Table of work function, mean nearest-neighbour distance and surface energy for films with (110) faces

For each of 15 films with (110) faces, the table gives the work function, mean nearest-neighbour distance and surface energy as calculated with LDA in the unnamed plane-wave code.

| crystal | crystal structure | film | work function (eV) | mean nearest-neighbour distance (Å) | surface energy (J/m²) |
|---|---|---|---|---|---|
| Fe3CoB2(110) | Fmm2 | 8.8 Å | 4.824 | 2.033 | 3.425 |
| NiPtSi2(110) | Pmc2_1 | 8.8 Å | 4.965 | 2.278 | 1.674 |
| Co2Ni2Pd(110) | I4mm | 7.1 Å | 5.200 | 2.364 | 2.578 |
| ThS(110) | rock salt | 10.0 Å | 3.282 | 2.780 | 1.573 |
| NiSiAs(110) | half-Heusler | 3.9 Å | 5.017 | 2.276 | 0.992 |
| NiCu(110) | P4/mmm | 13.8 Å | 5.269 | 2.415 | 2.520 |
| Al2CoNi(110) | P4/mmm | 5.9 Å | 5.017 | 2.394 | 2.167 |
| Ti2Ag(110) | I4/mmm | 12.1 Å | 4.128 | 2.731 | 2.198 |
| Ti2InAg(110) | P4mm | 4.6 Å | 4.564 | 2.602 | 1.388 |
| MnRhP4(110) | P2/m | 9.7 Å | 5.269 | 2.206 | 1.693 |
| RuSi(110) | CsCl type | 8.2 Å | 5.191 | 2.453 | 2.043 |
| WB(110) | I4_1/amd | 5.5 Å | 5.050 | 2.047 | 3.100 |
| Ta2Nb4C3(110) | C2/m | 8.9 Å | 3.901 | 2.107 | 3.393 |
| FeSi(110) | CsCl type | 13.5 Å | 5.208 | 2.309 | 2.094 |
| NiCu2(110) | fluorite | 9.4 Å | 5.228 | 2.287 | 1.712 |

I see no clear connection between the mean nearest-neighbour distance and the work function of these crystals.